The table below lists gap between filled and empty levels, maximum atomic spin moment, maximum shift of a host atom and outward shift of the neighbours for 11 silicon vacancies in crystals that contain oxygen. All values are calculated, using PBEsol in the unnamed plane-wave code.

```
crystal    crystal structure                                      defect  gap between filled and empty levels (eV)  max. spin moment of an atom (μB)  max. shift of a host atom (Å)  mean outward shift of neighbours (Å)
Si3GeO8                   C2  Si vacancy (site 2 of 2), cell of 23 atoms                                       0.8                             0.718                          0.521                                 -0.22
SiO2                    Ima2                Si vacancy, cell of 47 atoms                                       0.5                             0.723                          0.910                                 -0.10
SiGeO4                    C2                Si vacancy, cell of 35 atoms                                       0.5                             0.587                          0.969                                 -0.24
SiCO4                     P2  Si vacancy (site 2 of 2), cell of 35 atoms                                       0.3                             0.587                          0.362                                 -0.13
HfSiO4                 F-43m                Si vacancy, cell of 23 atoms                                       0.3                             1.030                          0.607                                 -0.11
LuYSi2O7                  C2                Si vacancy, cell of 32 atoms                                       0.2                             0.868                          0.640                                  0.18
CdSiSnO5                C2/c                Si vacancy, cell of 47 atoms                                       0.1                             0.389                          0.739                                 -0.09
ZrHfSi2O8              I-4m2  Si vacancy (site 2 of 2), cell of 47 atoms                                       0.1                             0.772                          0.093                                  0.06
MgSiO3                   R3c                Si vacancy, cell of 39 atoms                                       0.0                             0.372                          0.282                                  0.19
ZnSiO3                    Cm  Si vacancy (5-fold site), cell of 29 atoms                                       0.0                             0.505                          0.427                                  0.25
MgZnSiO4                Imma                Si vacancy, cell of 27 atoms                                       0.0                             0.374                          0.363                                  0.30
```

Crystals with a larger outward shift of the neighbours mostly have a smaller gap between filled and empty levels. It's a tendency, not a rule. It doesn't hold for every pair. The Si vacancy in SiO2 has an outward shift of the neighbours of -0.10 Å and the Si vacancy in SiCO4 one of -0.13 Å. Still, the gap between filled and empty levels of the Si vacancy in SiO2 (0.5 eV) is larger than that of the Si vacancy in SiCO4 (0.3 eV).